### Arsenic-doped crystals: substitution energy, change in volume per atom and distance to the site's neighbours

The following table gives the calculated substitution energy, change in volume per atom and distance to the site's neighbours for each of 14 arsenic-doped crystals. All values were obtained with PET-OMAD-S+D3(BJ) in UPET 0.3.1.

```
crystal      crystal structure                                                                 defect  substitution energy (eV)  change in volume (%)  mean distance to neighbours (Å)
Bi2Sb2Se3S3                R3m                                             As-doped, cell of 30 atoms                     1.081                −0.927                            2.891
Cd2SeS                    R-3m                                             As-doped, cell of 28 atoms                     1.998                 0.776                            2.709
HfSe2                CdI2 type  As-doped, −0.75% biaxial strain in the (0001) plane, cell of 27 atoms                     1.865                −0.213                            2.631
CuInS2                   I-42d                                             As-doped, cell of 32 atoms                     2.319                 1.469                            2.557
W4SeS7                    P3m1                                             As-doped, cell of 48 atoms                     1.032                −0.115                            2.547
WSeS                      P3m1                                             As-doped, cell of 48 atoms                     1.710                 0.337                            2.546
TaP                     I4_1md                                             As-doped, cell of 36 atoms                     0.945                 0.576                            2.543
Cd2TeSe                    R3m                                             As-doped, cell of 28 atoms                     1.196                −1.546                            2.534
CdS                zinc blende                                             As-doped, cell of 32 atoms                     2.459                 0.809                            2.528
MgZnCdTe3               P6_3mc                                             As-doped, cell of 36 atoms                     1.350                −1.185                            2.499
GaS                       R-3m   As-doped, +2.4% biaxial strain in the (0001) plane, cell of 64 atoms                     1.377                 0.033                            2.415
AlP                zinc blende                                             As-doped, cell of 54 atoms                     0.337                 0.384                            2.409
Zn3Hg2S5                   R3m                                             As-doped, cell of 30 atoms                     2.576                 0.913                            2.379
Si7Ge2C3                    Cm                                             As-doped, cell of 36 atoms                     0.087                 0.158                            2.347
```

Among these crystals, As-doped Bi2Sb2Se3S3 has the largest distance to the site's neighbours and As-doped Si7Ge2C3 the smallest. In this table, the substitution energy and the distance to the site's neighbours show no clear relation to each other. The 6 crystals that contain selenium have a mean distance to the site's neighbours of 2.643 Å, the others one of 2.460 Å. We treat the defects as neutral and give their energies for the exchange of atoms with the pure elements.